Crystals that contain molybdenum: maximum zone-centre phonon frequency without LO shift, volume per atom and minimum optical phonon frequency

Calculations with PBEsol in VASP 6.6.1 give the maximum zone-centre phonon frequency without LO shift, volume per atom and minimum optical phonon frequency of the 8 crystals that contain molybdenum listed here.

```json
[
  {"crystal": "Tl4MoS4", "structure": "P-43m", "max. phonon at Γ, no LO shift (cm⁻¹)": 379, "volume per atom (Å³)": 26.74, "min. optical phonon at Γ (cm⁻¹)": 19.23},
  {"crystal": "Ru2Mo3N5", "structure": "P-6m2", "max. phonon at Γ, no LO shift (cm⁻¹)": 616, "volume per atom (Å³)": 10.03, "min. optical phonon at Γ (cm⁻¹)": -128.55},
  {"crystal": "Ru2WMo", "structure": "P4/mmm", "max. phonon at Γ, no LO shift (cm⁻¹)": 220, "volume per atom (Å³)": 14.46, "min. optical phonon at Γ (cm⁻¹)": 123.43},
  {"crystal": "OsMo3", "structure": "Pm-3n", "max. phonon at Γ, no LO shift (cm⁻¹)": 295, "volume per atom (Å³)": 15.11, "min. optical phonon at Γ (cm⁻¹)": 91.77},
  {"crystal": "TiMoCN", "structure": "P3m1", "max. phonon at Γ, no LO shift (cm⁻¹)": 656, "volume per atom (Å³)": 10.02, "min. optical phonon at Γ (cm⁻¹)": 192.85},
  {"crystal": "TiMoN", "structure": "Imma", "max. phonon at Γ, no LO shift (cm⁻¹)": 639, "volume per atom (Å³)": 11.79, "min. optical phonon at Γ (cm⁻¹)": 129.45},
  {"crystal": "TiRu2Mo", "structure": "P4/mmm", "max. phonon at Γ, no LO shift (cm⁻¹)": 284, "volume per atom (Å³)": 14.25, "min. optical phonon at Γ (cm⁻¹)": 133.93},
  {"crystal": "NaLiTiMoO6", "structure": "R3", "max. phonon at Γ, no LO shift (cm⁻¹)": 892, "volume per atom (Å³)": 10.79, "min. optical phonon at Γ (cm⁻¹)": 120.38}
]
```

The largest volume per atom in the table belongs to Tl4MoS4 (26.74 Å³), the smallest to TiMoCN (10.02 Å³). On the whole, the crystals whose maximum zone-centre phonon frequency without LO shift is higher are those whose volume per atom is smaller. The trend does not hold everywhere. Compared with Ru2WMo, Tl4MoS4 has a higher maximum zone-centre phonon frequency without LO shift (379 cm⁻¹ against 220 cm⁻¹), but its volume per atom is larger (26.74 Å³ against 14.46 Å³). A mean volume per atom of 10.61 Å³ is found for the 3 crystals that contain nitrogen, against 16.27 Å³ for all other entries.

When a phonon frequency in the table is negative, it is in fact imaginary, and the structure cannot be stable in the form shown.